The table below lists the volume per atom and density of 7 crystals of space group R-3m that contain iodine, all calculated with MACE-MPA-0+D3(BJ) in MACE 0.3.16.

```
crystal  volume per atom (Å³)  density (g/cm³)
PbI2                   42.443            6.012
ZrIN                   20.844            6.165
CsICl2                 35.715            3.844
Y2GeI2                 31.363            5.340
HfIN                   20.464            8.639
La2GeI2                36.105            5.558
NiI2                   28.160            6.143
```

In this set, no crystal exceeds PbI2 in volume per atom (42.443 Å³), and none falls below HfIN (20.464 Å³). Crystals with a larger volume per atom mostly show a lower density, even if a few do not follow this pattern. A counterexample is provided by PbI2 and CsICl2. With a volume per atom of 42.443 Å³, PbI2 lies above CsICl2 at 35.715 Å³, but its density, at 6.012 g/cm³, is higher than the 3.844 g/cm³ found for CsICl2. Why is PbI2 denser than CsICl2 when its volume per atom is larger? Its atoms are heavier on average, 153.67 u against 82.68 u, and since density is mass over volume, that settles it. It is instructive to look at ZrIN and HfIN. Their volume per atom hardly differs (20.844 Å³, 20.464 Å³), but the density of ZrIN is 6.165 g/cm³ and that of HfIN is 8.639 g/cm³.